Calculated minimum direct gaps of crystals of space group Pmm2 that contain oxygen

For 15 crystals of space group Pmm2 that contain oxygen, the minimum direct gaps were computed with rSCAN using VASP 6.6.1, and the results are collected in the following table. Prior to these calculations, the structures had been relaxed using PBEsol. The column of mean atomic mass is given for reference and follows from the formula alone.

```
crystal    mean atomic mass (u)  minimum direct gap (eV)
Zr3TiO8                   37.46                    3.142
Nb2O5                     37.97                    2.512
Zr3GeO8                   39.52                    2.623
Sr2ZrTiO6                 41.03                    3.306
Zr2HfTiO8                 44.73                    2.181
BaCaZr2O6                 45.59                    4.140
Sr2ZrSnO6                 48.12                    3.730
ZrHf2TiO8                 52.01                    3.224
ScZr2AuO6                 52.04                    2.257
BaZr2SnO6                 53.45                    3.422
BaZr2PbO6                 62.30                    4.108
CsGaSO                    62.67                    0.790
ZrHf3O8                   62.89                    5.117
ZrTiPb2O6                 64.95                    2.677
ScHf2AuO6                 69.49                    2.336
```

The minimum direct gaps range from 0.790 eV for CsGaSO to 5.117 eV for ZrHf3O8. When the mean atomic mass is compared with the minimum direct gap across the table, no systematic trend emerges. The minimum direct gap hardly distinguishes BaCaZr2O6 from BaZr2PbO6, at 4.140 eV and 4.108 eV, whereas their mean atomic masses differ markedly, 45.59 u against 62.30 u.